Table of maximum gap near the Fermi level, outward shift of the neighbours, maximum shift of a host atom and defect formation energy for point defects in crystals that contain gallium

For 9 point defects in crystals that contain gallium, maximum gap near the Fermi level, outward shift of the neighbours, maximum shift of a host atom and defect formation energy were calculated with PBE+D3(BJ) using GPAW 26.7.0. The results are given below.

| crystal | crystal structure | defect | max. gap near the Fermi level (eV) | mean outward shift of neighbours (Å) | max. shift of a host atom (Å) | defect formation energy (eV) |
|---|---|---|---|---|---|---|
| Ga8Se5S3 | Cm | Se vacancy (site 1 of 5), cell of 31 atoms | 0.35 | −0.106 | 0.45 | 2.876 |
| GaInTe2 | P-6m2 | Te vacancy (next to 3 Ga), cell of 31 atoms | 0.45 | 0.846 | 0.88 | 2.106 |
| Ga3InS4 | P3m1 | S vacancy (site 3 of 4), cell of 31 atoms | 0.50 | −0.178 | 0.18 | 3.233 |
| Ga2TeSe | P3m1 | Ga vacancy (site 5 of 8), cell of 47 atoms | 0.52 | −0.666 | 2.18 | 2.136 |
| GaSe | R3m | Ga-on-Se antisite (site 1 of 2), cell of 28 atoms | 0.77 | 0.112 | 0.16 | 1.952 |
| Ga3InSe3S | P3m1 | S-on-Se antisite (site 1 of 3), cell of 32 atoms | 0.79 | −0.035 | 0.04 | −0.275 |
| Ga3InSe2S2 | P3m1 | In-on-Ga antisite (next to 1 In and 3 S), cell of 32 atoms | 0.87 | 0.128 | 0.19 | 0.153 |
| GaInSe2 | R3m | Se vacancy (next to 3 In), −1.6% biaxial strain in the (0001) plane, cell of 27 atoms | 0.91 | −0.318 | 0.37 | 1.554 |
| Ga2SeS | P-6m2 | Se-on-S antisite, cell of 72 atoms | 1.01 | 0.040 | 0.04 | 0.300 |

- Maximum gap near the Fermi level ranges from 0.35 eV for the Se vacancy in Ga8Se5S3 to 1.01 eV for the Se-on-S antisite in Ga2SeS.
- In general, where the maximum gap near the Fermi level is larger, the defect formation energy is lower.
- The tendency does not hold for the Se vacancy in GaInSe2 compared with the S-on-Se antisite in Ga3InSe3S. Although the maximum gap near the Fermi level of the Se vacancy in GaInSe2 is larger (0.91 eV against 0.79 eV), its defect formation energy, 1.554 eV, is higher than the −0.275 eV of the S-on-Se antisite in Ga3InSe3S.

Conditions: neutral defects. Reference for exchanged atoms: the pure elements.